### Table of band gaps for crystals of two elements

Band gaps, calculated with vdW-DF-cx in Quantum ESPRESSO 7.5, for 6 crystals of two elements. Values are below. Structures were relaxed beforehand with a different method, r2SCAN+rVV10. Mean atomic mass here is a formula value, not an output of the runs.

\begin{tabular}{lrrr}
\hline
crystal & structure & band gap (eV) & mean atomic mass (u) \\
\hline
BN & P-6m2 & 4.31 & 12.4 \\
BN & Fmm2 & 3.41 & 12.4 \\
WS2 & P6\_3/mmc & 1.02 & 82.7 \\
WSe2 & P6\_3/mmc & 1.00 & 113.9 \\
WTe2 & P6\_3/mmc & 0.82 & 146.3 \\
MoTe2 & P6\_3/mmc & 0.71 & 117.0 \\
\hline
\end{tabular}

Crystals with a higher mean atomic mass mostly have a smaller band gap. Not without exceptions. One case that does not fit: WTe2 against MoTe2. The mean atomic mass of WTe2 is higher (146.3 u against 117.0 u). Its band gap is larger (0.82 eV against 0.71 eV).